Results for crystals that contain nickel: degree of spin polarisation near the Fermi level and density of states near the Fermi level

I used VASP with SCAN to calculate the degree of spin polarisation near the Fermi level and density of states near the Fermi level for 7 crystals that contain nickel. The table gives the values I obtained. All structures were taken from an earlier relaxation with PBE. The mean atomic mass follows from the formula of each crystal and was not obtained from the calculations.

```
crystal,structure,degree of spin polarisation (%),mean atomic mass (u),DOS within 0.2 eV of the Fermi level (states/eV per atom)
CoNi2Cu3,Pmmm,55.41,61.16,0.685
Ni3Pd,Pmmn,61.76,70.62,0.676
Fe2CoNi2Pt3,Pmm2,30.60,109.16,0.391
InCoNi,P6_3/mmc,59.05,77.48,1.044
NiPd,WC type,76.25,82.56,1.111
FeNiB2,I-4m2,12.54,34.04,0.447
Fe2Ni3Pt3,P-4m2,49.54,109.13,0.557
```

At the top of the range for degree of spin polarisation near the Fermi level is NiPd with 76.25 %, and at the bottom is FeNiB2 with 12.54 %. As far as I can see, the degree of spin polarisation near the Fermi level tends to be higher where the density of states near the Fermi level is higher, with some exceptions. An example that breaks the pattern is CoNi2Cu3 compared with Ni3Pd. Its density of states near the Fermi level (0.685 states/eV per atom) is higher than that of Ni3Pd (0.676 states/eV per atom), and still its degree of spin polarisation near the Fermi level (55.41 %) is lower than the 61.76 % of Ni3Pd. Averaged over the 3 crystals that contain iron, the degree of spin polarisation near the Fermi level is 30.89 %. For the remaining crystals the average is 63.12 %.